Table of change in volume per atom and distance to the site's neighbours for nickel-doped crystals

What follows is a table of change in volume per atom and distance to the site's neighbours for 10 nickel-doped crystals, computed with VASP at the r2SCAN level.

```
crystal   crystal structure                      defect  change in volume (%)  mean distance to neighbours (Å)
Ga2Cu                P4/mmm  Ni-doped, cell of 24 atoms                  -0.8                            2.624
Ga5Pd                I4/mcm  Ni-doped, cell of 24 atoms                  -1.9                            2.573
WSi2                 I4/mmm  Ni-doped, cell of 27 atoms                  -0.6                            2.592
Co4Si3Ge                 R3  Ni-doped, cell of 32 atoms                   0.2                            2.546
LaRu4P12               Im-3  Ni-doped, cell of 34 atoms                  -0.6                            2.335
Co3IrSi4                 R3  Ni-doped, cell of 32 atoms                  -1.5                            2.535
MnAl12                 Im-3  Ni-doped, cell of 26 atoms                  -1.8                            2.683
Al5Co2             P6_3/mmc  Ni-doped, cell of 28 atoms                  -1.4                            2.727
Si                     Cmcm  Ni-doped, cell of 36 atoms                  -1.0                            2.272
Rh                      fcc  Ni-doped, cell of 27 atoms                  -0.7                            2.673
```

In this table, the distance to the site's neighbours and the change in volume per atom show no clear relation to each other. The change in volume per atom ranges from -1.9 % for Ni-doped Ga5Pd up to 0.2 % for Ni-doped Co4Si3Ge.